The table lists mean nearest-neighbour distances for 9 crystals that contain bismuth, calculated with PBE in VASP. The formula alone gives the mean atomic mass. It is not a calculated result.

| crystal | structure | mean atomic mass (u) | mean nearest-neighbour distance (Å) |
|---|---|---|---|
| Ca3NbBiO7 | I4mm | 44.5 | 2.11 |
| Cs5Sr2Bi2Sb | I4mm | 138.0 | 3.80 |
| Bi8Se3S | P3m1 | 161.7 | 3.03 |
| TaBi2SbO8 | Cmmm | 70.7 | 2.05 |
| La3Al2BiO9 | P4/mmm | 54.9 | 2.10 |
| GaInBi2O6 | R3 | 69.8 | 2.13 |
| Li2BiSbO6 | Amm2 | 44.1 | 1.95 |
| NaBiTeSe | P3m1 | 109.6 | 2.87 |
| CaZn2BiAs | P3m1 | 90.9 | 2.73 |

Of all entries, Cs5Sr2Bi2Sb has the largest mean nearest-neighbour distance and Li2BiSbO6 the smallest mean nearest-neighbour distance, at 3.80 Å and 1.95 Å. Where the mean atomic mass is higher, the mean nearest-neighbour distance is mostly larger as well. The trend does not hold for TaBi2SbO8 and Ca3NbBiO7. TaBi2SbO8 has the higher mean atomic mass, 70.7 u against 44.5 u, but its mean nearest-neighbour distance is smaller, 2.05 Å against 2.11 Å.

These calculations do not show whether all of these crystals can be made. Some exist only on paper.